Calculated bulk modulus and mean nearest-neighbour distance of crystals of space group Imm2 that contain sulfur

Here we look at 12 crystals of space group Imm2 that contain sulfur. Their bulk modulus and mean nearest-neighbour distance, given in the table, come from calculations with PET-OMat-S carried out in UPET 0.3.1.

| crystal | bulk modulus (GPa) | mean nearest-neighbour distance (Å) |
|---|---|---|
| Mg2Cd3SeS4 | 69 | 2.681 |
| Zn3SeS2 | 64 | 2.377 |
| MnZnCdS3 | 60 | 2.423 |
| MgCd2Se2S | 47 | 2.558 |
| Cd5Se4S | 46 | 2.642 |
| Cd5TeSe3S | 44 | 2.680 |
| Hg5TeSe2S2 | 42 | 2.683 |
| MgCd2Te2S | 40 | 2.694 |
| Ga2Se2S | 25 | 2.329 |
| Al2Se2S | 24 | 2.299 |
| In2Se2S | 19 | 2.517 |
| Cs2MnFeS4 | 15 | 2.509 |

If we compare the mean nearest-neighbour distance with the bulk modulus, no clear pattern emerges from these crystals. The mean nearest-neighbour distance ranges from 2.299 Å for Al2Se2S up to 2.694 Å for MgCd2Te2S. Along Al2Se2S 2.299 Å, Ga2Se2S 2.329 Å, In2Se2S 2.517 Å, where only one element is exchanged for its heavier neighbour in the same group, the mean nearest-neighbour distance goes up each time.